Computed band gap, mean nearest-neighbour distance and density of crystals that contain barium

The following band gap, mean nearest-neighbour distance and density of 10 crystals that contain barium were calculated with Quantum ESPRESSO at the PBEsol level. Mean atomic masses are taken from the formulas, not from the calculations.

| crystal | structure | band gap (eV) | mean nearest-neighbour distance (Å) | mean atomic mass (u) | density (g/cm³) |
|---|---|---|---|---|---|
| Ba4Si3GeO12 | P1 | 4.2 | 1.84 | 44.9 | 4.6 |
| BaCuF4 | Cmc2_1 | 0.0 | 2.09 | 46.1 | 5.4 |
| BaSrIrO4 | I4mm | 0.0 | 2.16 | 68.7 | 8.0 |
| BaBiO3 | cubic perovskite | 0.0 | 2.36 | 78.9 | 7.9 |
| BaSr4O5 | Immm | 2.4 | 2.54 | 56.8 | 5.3 |
| BaCr2As2 | I4/mmm | 0.0 | 2.62 | 78.2 | 6.2 |
| BaCa2BiN | P4/mmm | 0.0 | 2.73 | 88.1 | 5.5 |
| BaAg4SbP | R3m | 0.0 | 2.76 | 103.1 | 7.8 |
| BaAg2Pb | R-3m | 0.0 | 3.01 | 140.1 | 8.1 |
| BaSe | rock salt | 1.8 | 3.28 | 108.2 | 5.1 |

In general, the mean nearest-neighbour distance is larger where the mean atomic mass is higher. BaSrIrO4 and BaSr4O5 go against this tendency: BaSrIrO4 has the higher mean atomic mass (68.7 u against 56.8 u), yet its mean nearest-neighbour distance is smaller (2.16 Å against 2.54 Å). Among these crystals, the largest mean nearest-neighbour distance belongs to BaSe and the smallest mean nearest-neighbour distance to Ba4Si3GeO12.